The table lists the surface energy and work function of 13 films with (100) faces, calculated with r2SCAN in GPAW.

| crystal | crystal structure | film | surface energy (J/m²) | work function (eV) |
|---|---|---|---|---|
| Cu2GeSe3(100) | Imm2 | 6.0 Å | 0.4 | 5.254 |
| Ni2Cu5(100) | C2/m | 8.2 Å | 2.0 | 4.585 |
| Al2CuAsSe2(100) | I-4m2 | 9.9 Å | 0.7 | 4.576 |
| LuCoCuP2(100) | I-4m2 | 3.8 Å | 1.2 | 4.531 |
| CeCu2Si2(100) | I4/mmm | 4.0 Å | 1.7 | 3.813 |
| NbAsP(100) | C2/m | 11.9 Å | 2.2 | 3.751 |
| NbP2(100) | C2/m | 15.4 Å | 2.3 | 3.698 |
| TaW(100) | Cmmm | 4.8 Å | 3.6 | 3.629 |
| MgSc2Ga2(100) | P4/mbm | 10.8 Å | 1.6 | 3.561 |
| Ti2Cu(100) | I4/mmm | 7.2 Å | 2.3 | 3.490 |
| HfTiN2(100) | C2/m | 13.9 Å | 2.8 | 3.480 |
| BaPtSi3(100) | I4mm | 4.4 Å | 0.8 | 3.416 |
| K2Au3(100) | Immm | 7.3 Å | 0.5 | 3.172 |

Cu2GeSe3(100) has the largest work function in the table, 5.254 eV, and K2Au3(100) has the smallest work function, 3.172 eV. The surface energy does not follow the work function in any clear way here. HfTiN2(100) and BaPtSi3(100) have nearly the same work function, 3.480 eV and 3.416 eV, but clearly different surface energies: 2.8 J/m² and 0.8 J/m². The 6 crystals that contain copper have a mean work function of 4.375 eV, the others a mean of 3.530 eV.